Calculations with CHGNet 0.3.0 in the chgnet package gave surface energy and mean nearest-neighbour distance for 18 films with (0001) faces, as tabulated below.

| crystal | crystal structure | film | surface energy (J/m²) | mean nearest-neighbour distance (Å) |
|---|---|---|---|---|
| Si3N4(0001) | P6_3/m | 7.3 Å | 2.265 | 1.6922 |
| Ni(0001) | hcp | 4.0 Å | 1.823 | 2.4403 |
| Fe3Co2(0001) | R-3m | 12.3 Å | 1.558 | 2.3890 |
| Fe3Mo(0001) | P6_3/mmc | 6.1 Å | 1.472 | 2.4977 |
| Mn3Ir(0001) | P6_3/mmc | 6.0 Å | 1.354 | 2.5136 |
| VSi2(0001) | P6_422 | 6.3 Å | 0.849 | 2.4981 |
| Cu(0001) | P6_3/mmc | 10.3 Å | 0.847 | 2.5322 |
| Ti2O3(0001) | R-3c | 4.7 Å | 0.811 | 1.8779 |
| In2O3(0001) | R-3c | 12.3 Å | 0.754 | 2.1093 |
| TaGe2(0001) | P6_222 | 11.4 Å | 0.747 | 2.6733 |
| NbGe2(0001) | P6_222 | 9.1 Å | 0.698 | 2.6820 |
| Y2O3(0001) | P-3m1 | 11.6 Å | 0.640 | 2.2926 |
| CrSi2(0001) | P6_222 | 6.3 Å | 0.567 | 2.4323 |
| La(0001) | P6_3/mmc | 21.2 Å | 0.449 | 3.7038 |
| Al(0001) | P6_3/mmc | 4.6 Å | 0.426 | 2.8378 |
| Tl(0001) | hcp | 11.1 Å | 0.180 | 3.4476 |
| Sb(0001) | R-3m | 11.0 Å | 0.175 | 2.9022 |
| Cs(0001) | hcp | 8.8 Å | 0.011 | 5.4894 |

At the top of the mean nearest-neighbour distance range is Cs(0001) with 5.4894 Å. At the bottom is Si3N4(0001) with 1.6922 Å. The table shows a tendency for mean nearest-neighbour distance to be smaller where surface energy is higher. Mn3Ir(0001) and Y2O3(0001) do not fit this pattern. Surface energy is higher for Mn3Ir(0001) (1.354 J/m² against 0.640 J/m²), while its mean nearest-neighbour distance is larger (2.5136 Å against 2.2926 Å).